## Crystals of space group C2/m that contain oxygen: effective electron mass and effective hole mass

This entry holds the effective electron mass and effective hole mass of 6 crystals of space group C2/m that contain oxygen, as calculated with PBE+D3(BJ) in VASP 6.6.1. The mean atomic mass is fixed by the formula and is not an output of the calculations.

| crystal | electron mass (mₑ) | hole mass (mₑ) | mean atomic mass (u) |
|---|---|---|---|
| CuPH2O2 | 0.900 | 4.1 | 21.4 |
| ZnSiO3 | 0.361 | 1.5 | 28.3 |
| CaMgH4O4 | 0.457 | 1.4 | 13.2 |
| AgPH2O2 | 0.730 | 1.2 | 28.8 |
| Hg6Si2O7 | 0.665 | 0.8 | 91.4 |
| Y4TeSeO4 | 2.607 | 0.4 | 62.6 |

Broadly, a higher mean atomic mass comes with a smaller effective hole mass in this table, although the pattern is not strict. Compare CuPH2O2 and CaMgH4O4: mean atomic mass 21.4 u and 13.2 u, effective hole mass 4.1 mₑ and 1.4 mₑ. Here the crystal with the higher mean atomic mass has the larger effective hole mass, against the trend. The effective hole mass is largest for CuPH2O2, with 4.1 mₑ, and smallest for Y4TeSeO4, with 0.4 mₑ.